The following table presents calculated values of the density and volume per atom for 11 crystals of space group P-4m2. The calculations were performed in VASP with PBE. Whereas the other quantities were calculated, the mean atomic mass is fixed by the chemical formula.

```
crystal     mean atomic mass (u)  density (g/cm³)  volume per atom (Å³)
Bi2TeO3                    98.93              9.2                 17.85
KTaO2                      63.01              5.3                 19.76
Cr2PbO3                    59.86              7.1                 13.97
Na3LaN2                    39.32              3.3                 19.64
Sc3SbP2                    53.10              4.5                 19.81
Ga3AsP2                    57.67              4.4                 21.77
Ga2SeS3                    52.43              4.1                 21.26
Ir3Sn                     173.84             16.2                 17.84
GaIn3Sb2N2                 85.71              6.0                 23.61
TiO2                       26.62              4.4                 10.12
Si                         28.09              1.7                 27.30
```

- Among these crystals, the density is highest for Ir3Sn (16.2 g/cm³) and lowest for Si (1.7 g/cm³).
- The density and the mean atomic mass tend to increase together: crystals with a higher density mostly show a higher mean atomic mass.
- Compared with Na3LaN2, TiO2 has the higher density (4.4 g/cm³ against 3.3 g/cm³) and nevertheless the lower mean atomic mass (26.62 u against 39.32 u), contrary to the tendency.
- Although the atoms of Na3LaN2 are heavier, it is the less dense of the two. This is because they occupy more space, with a volume per atom of 19.64 Å³ against 10.12 Å³ for TiO2. Since density is the mean atomic mass divided by the volume per atom, the additional volume more than compensates for the greater mass.